# Table of formation energy, density of states near the Fermi level and maximum zone-centre phonon frequency without LO shift for crystals that contain cadmium

We calculated the formation energy, density of states near the Fermi level and maximum zone-centre phonon frequency without LO shift of 7 crystals that contain cadmium with PBE in GPAW, and the table summarizes the results.

```
crystal             formation energy (eV/atom)  DOS within 0.2 eV of the Fermi level (states/eV per atom)  max. phonon at Γ, no LO shift (cm⁻¹)
CdFeCo2 (Heusler)                       0.2420                                                      0.958                                235.93
BaCd (CsCl type)                       -0.3241                                                      0.759                                 81.31
CdTe (rock salt)                       -0.2787                                                      0.439                                 68.23
LiMgCdPd (F-43m)                       -0.4609                                                      0.371                                338.34
CdAu3 (Cu3Au type)                     -0.1400                                                      0.318                                131.83
Cd2AsF (P-6m2)                         -0.8169                                                      0.126                                228.37
Cd2SeS (P4/mmm)                        -0.4843                                                      0.103                                185.28
```

Of all the crystals listed, CdFeCo2 has the highest density of states near the Fermi level, at 0.958 states/eV per atom. The lowest value belongs to Cd2SeS, at 0.103 states/eV per atom. The formation energy and the density of states near the Fermi level tend to go together in this table: a higher formation energy usually comes with a higher density of states near the Fermi level. CdAu3 and BaCd go against this trend. CdAu3 has the higher formation energy of the two (-0.1400 eV/atom against -0.3241 eV/atom), yet its density of states near the Fermi level (0.318 states/eV per atom) is lower than that of BaCd (0.759 states/eV per atom).